Crystals of three elements compared by effective hole mass and volume per atom

This table gives calculated effective hole mass and volume per atom of 12 crystals of three elements. The calculations were done with AM05 in SIESTA 5.4.2.

\begin{tabular}{lrr}
\hline
crystal & hole mass (mₑ) & volume per atom (Å³) \\
\hline
CsGeI3 (cubic perovskite) & 0.039 & 41.14 \\
Si10Ge5Sn (P1) & 0.157 & 21.98 \\
ZnCdSe2 (R3m) & 0.204 & 25.87 \\
Al2In3P5 (I-4m2) & 0.239 & 23.71 \\
Al5InAs6 (P3m1) & 0.253 & 24.16 \\
Ga3In5Se8 (C2) & 0.304 & 26.60 \\
Mg3Te2Se (P-3m1) & 0.314 & 24.43 \\
Li6AsP (P-6m2) & 0.527 & 15.50 \\
BaBi2Cl8 (C2/m) & 1.228 & 26.29 \\
In2TeS2 (I4\_1md) & 2.180 & 32.48 \\
NaCu2Br3 (Cmcm) & 2.409 & 27.66 \\
CdSn3O4 (P3m1) & 4.088 & 18.75 \\
\hline
\end{tabular}

No consistent trend connects the volumes per atom to the effective hole masses in this set. At 4.088 mₑ, the effective hole mass of CdSn3O4 is the largest in the table. At 0.039 mₑ, that of CsGeI3 is the smallest.